Summary of calculated bulk modulus, minimum optical phonon frequency and volume per atom in crystals that contain scandium

This table covers 16 crystals that contain scandium. The bulk modulus, minimum optical phonon frequency and volume per atom shown for each were computed with PET-OMat-S+D3(BJ), and the runs were done in UPET.

| crystal | structure | bulk modulus (GPa) | min. optical phonon at Γ (cm⁻¹) | volume per atom (Å³) |
|---|---|---|---|---|
| Sc2Zn2S5 | P-3m1 | 54.85 | -56.2 | 18.54 |
| ScInN2 | P-4m2 | 131.92 | 155.0 | 15.03 |
| LaScSe3 | Pnma | 64.03 | 40.6 | 25.04 |
| YScIn2N4 | P4mm | 167.40 | 102.4 | 12.83 |
| Sc5GaN6 | P-6m2 | 165.00 | 123.7 | 12.96 |
| ScAgCl4 | P2/m | 15.23 | 36.0 | 24.62 |
| Sc2Sb2Te3S3 | Cm | 33.82 | 44.4 | 26.64 |
| Sc2AlInN4 | P4/mmm | 190.15 | -73.2 | 11.02 |
| YScInN3 | P3m1 | 176.32 | 106.5 | 12.74 |
| Y2ScInN4 | C2/m | 168.27 | 113.4 | 13.17 |
| ScSbTe2S | R3m | 39.44 | 53.7 | 27.26 |
| Sc2BiSbTe2Se4 | Cm | 43.82 | 46.0 | 26.45 |
| Sc4InN5 | Immm | 199.39 | 124.5 | 11.52 |
| Y3Sc2InN6 | P2/m | 171.98 | 100.0 | 13.08 |
| ScNbSi2 | Pmn2_1 | 144.73 | 148.1 | 16.02 |
| Sc4Te3S3 | Cm | 38.26 | 47.8 | 24.32 |

Of all the crystals listed, Sc4InN5 has the highest bulk modulus (199.39 GPa) and ScAgCl4 the lowest (15.23 GPa). As a rule, the bulk modulus is lower where the volume per atom is larger, with some exceptions. One exception is ScSbTe2S, with a volume per atom of 27.26 Å³ and a bulk modulus of 39.44 GPa, compared with ScAgCl4, with a volume per atom of 24.62 Å³ and a bulk modulus of 15.23 GPa. Its volume per atom is larger, but its bulk modulus is higher. If you see a negative phonon frequency in this table, read it as an imaginary frequency. It means the structure would not stay in this form.